**Density and lattice parameter c of crystals of space group I4mm that contain bromine**

The calculations used PBEsol in GPAW and cover 9 crystals of space group I4mm that contain bromine. For each, the table gives the density and lattice parameter c.

```
crystal       density (g/cm³)    c (Å)
Cs2SnI5Br                4.84  11.4348
Cs2PbI5Br                5.17  11.7651
SrPBr                    3.63  10.3718
BaBiSe2Br                5.60  14.7251
BaBiBrO2                 6.87  13.4902
BaBiS2Br                 5.19  14.2987
Cs2SnPbBrCl5             3.99  11.4434
Cs2AlInBrCl5             3.62  10.8910
Cs2GeI5Br                4.91  11.4547
```

- There is a tendency for the lattice parameter c to be larger where the density is higher.
- A departure from this pattern appears for Cs2SnI5Br and Cs2SnPbBrCl5. The density is higher for Cs2SnI5Br (4.84 g/cm³) than for Cs2SnPbBrCl5 (3.99 g/cm³), yet the lattice parameter c is smaller for Cs2SnI5Br (11.4348 Å) than for Cs2SnPbBrCl5 (11.4434 Å).
- The highest density in the table belongs to BaBiBrO2, at 6.87 g/cm³, and the lowest density to Cs2AlInBrCl5, at 3.62 g/cm³.